### Calculated electron affinity, band gap and ionisation energy of films with (111) faces

The table that follows reports the electron affinity, band gap and ionisation energy of 9 films with (111) faces, each calculated with LDA in CP2K.

| crystal | crystal structure | film | electron affinity (eV) | band gap (eV) | ionisation energy (eV) |
|---|---|---|---|---|---|
| Mg2C(111) | antifluorite | 12.5 Å | 1.83 | 0.97 | 2.8 |
| Ge(111) | diamond | 6.6 Å, H-capped | 3.30 | 0.89 | 4.2 |
| Na2Te(111) | antifluorite | 12.3 Å | 2.31 | 2.08 | 4.4 |
| Si(111) | diamond | 15.7 Å, H-capped | 3.82 | 0.84 | 4.7 |
| Ag2O(111) | Pn-3m | 5.4 Å | 5.04 | 0.66 | 5.7 |
| CaCl2(111) | fluorite | 7.6 Å | 2.50 | 5.05 | 7.5 |
| Ca3Br2F4(111) | – | 9 Å, Br at the surface | 3.74 | 4.30 | 8.0 |
| CaF2(111) | – | 9 Å, F at the surface | 1.48 | 6.78 | 8.3 |
| Ca3Cl2F4(111) | – | 9 Å, Cl at the surface | 3.51 | 5.54 | 9.1 |

The band gap and the ionisation energy largely move together, so a larger band gap mostly comes with a higher ionisation energy. Compare Mg2C(111) with Ag2O(111). The band gap is larger for Mg2C(111) (0.97 eV against 0.66 eV), but the ionisation energy of Mg2C(111) is lower (2.8 eV against 5.7 eV).

Averaged over the 4 crystals that contain calcium, the band gap is 5.42 eV, compared with 1.09 eV for the remaining ones. Among these crystals, CaF2(111) has the largest band gap at 6.78 eV, while Ag2O(111) has the smallest at 0.66 eV.